The table below lists the density of states near the Fermi level and maximum atomic spin moment of 7 point defects in crystals that contain carbon, all calculated with r2SCAN in the unnamed plane-wave code. Before these calculations, the crystal structures had been relaxed with PBEsol.

| crystal | crystal structure | defect | DOS within 0.4 eV of the Fermi level (states/eV per atom) | max. spin moment of an atom (μB) |
|---|---|---|---|---|
| HfTi3CN3 | R3m | V-doped, +4.5% biaxial strain in the (0001) plane, cell of 32 atoms | 0.3 | 1.60 |
| Ti3NbCN3 | R3m | Mn-doped, cell of 32 atoms | 0.4 | 3.63 |
| VTl2CS | P-6m2 | N-doped, cell of 35 atoms | 0.2 | 1.11 |
| Mn6AlCuC2 | P4/mmm | Ti-doped, cell of 40 atoms | 0.6 | 2.86 |
| NbMnC | Pnc2 | N-doped, cell of 24 atoms | 0.5 | 2.57 |
| TiNbCN | R3m | Mn-doped, cell of 28 atoms | 0.4 | 2.57 |
| Hf5VC2N4 | Cm | Ti-doped, cell of 36 atoms | 0.2 | 1.47 |

One trend stands out: when the density of states near the Fermi level is higher, the maximum atomic spin moment is in most cases larger too. Exceptions do occur, such as N-doped NbMnC compared with Mn-doped Ti3NbCN3. With 0.5 states/eV per atom against 0.4 states/eV per atom, N-doped NbMnC has the higher density of states near the Fermi level, but its maximum atomic spin moment (2.57 μB) is smaller than that of Mn-doped Ti3NbCN3 (3.63 μB).